Calculated maximum atomic spin moment and maximum gap near the Fermi level of 13 point defects in crystals that contain oxygen. Method rev-vdW-DF2, program VASP. Geometries come from a relaxation with PBEsol.

```
crystal     crystal structure                                      defect  max. spin moment of an atom (μB)  max. gap near the Fermi level (eV)
Zn3CdSn2O8                 Pm  Zn vacancy (site 1 of 3), cell of 27 atoms                             0.001                                 1.2
TiMnO3                    R3c                  Ag-doped, cell of 40 atoms                             4.151                                 0.6
ScZnInO4                  R3m                Zn vacancy, cell of 48 atoms                             0.238                                 2.0
MgSiO3                   C2/m                                      25% Al                             0.398                                 4.6
BaZrO3       cubic perovskite                                     16.7% N                             0.518                                 1.8
Zr3HfO8                 P-4m2                Hf vacancy, cell of 47 atoms                             0.536                                 3.4
Sr2NiMoO6                I4/m                  In-doped, cell of 40 atoms                             1.436                                 0.5
HfO2                   P2_1/c                  Cu-doped, cell of 24 atoms                             0.370                                 3.6
MgZnO2                  P-4m2                Zn vacancy, cell of 31 atoms                             0.261                                 2.2
TeSO6                     R-3                  Nb-doped, cell of 32 atoms                             0.056                                 1.5
NaScO2                   R-3m                Sc vacancy, cell of 27 atoms                             0.301                                 4.3
LaSc2RuO6                  R3                                      25% Zr                             0.534                                 1.5
GaIn3O6                    R3            F interstitial, cell of 41 atoms                             0.128                                 1.3
```

Maximum atomic spin moment is largest for Ag-doped TiMnO3 (4.151 μB) and smallest for the Zn vacancy in Zn3CdSn2O8 (0.001 μB). Here, knowing maximum atomic spin moment says little about maximum gap near the Fermi level. For the Hf vacancy in Zr3HfO8 and LaSc2RuO6 with 25% Zr, maximum atomic spin moment is nearly equal at 0.536 μB and 0.534 μB, yet maximum gap near the Fermi level is 3.4 eV and 1.5 eV.